# Calculated volume per atom, formation energy and bulk modulus of crystals that contain gallium

Here we collect calculated values of the volume per atom, formation energy and bulk modulus for 10 crystals that contain gallium. Every value comes from PET-MAD-S 1.6+D3(BJ) calculations run in UPET.

| crystal | volume per atom (Å³) | formation energy (eV/atom) | bulk modulus (GPa) |
|---|---|---|---|
| GaN (wurtzite) | 11.3 | -0.725 | 193 |
| YSc2GaN4 (R3m) | 11.5 | -1.683 | 195 |
| Ga3In2N5 (C2) | 12.8 | -0.467 | 170 |
| ZnBeGaCuS4 (I-4) | 17.4 | -0.975 | 86 |
| GaS (R3m) | 21.3 | -0.847 | 37 |
| Ga2HgS4 (Ama2) | 22.5 | -0.707 | 45 |
| GaIn3P4 (P-43m) | 23.9 | -0.382 | 70 |
| Ga12Te9Se2S (P31m) | 28.5 | -0.485 | 28 |
| AlGa3In4Sb8 (I-4m2) | 31.4 | -0.194 | 47 |
| GaInHgTe4 (Aem2) | 33.2 | -0.376 | 30 |

- Of the crystals listed, YSc2GaN4 has the highest bulk modulus (195 GPa) and Ga12Te9Se2S the lowest (28 GPa).
- The bulk modulus and the volume per atom tend to move in opposite directions: a higher bulk modulus mostly goes with a smaller volume per atom.
- One case running against this is GaIn3P4, whose bulk modulus (70 GPa) exceeds that of GaS (37 GPa) while its volume per atom (23.9 Å³) is larger than that of GaS (21.3 Å³).
- The 3 crystals that contain nitrogen have a mean bulk modulus of 186 GPa, the others a mean of 49 GPa.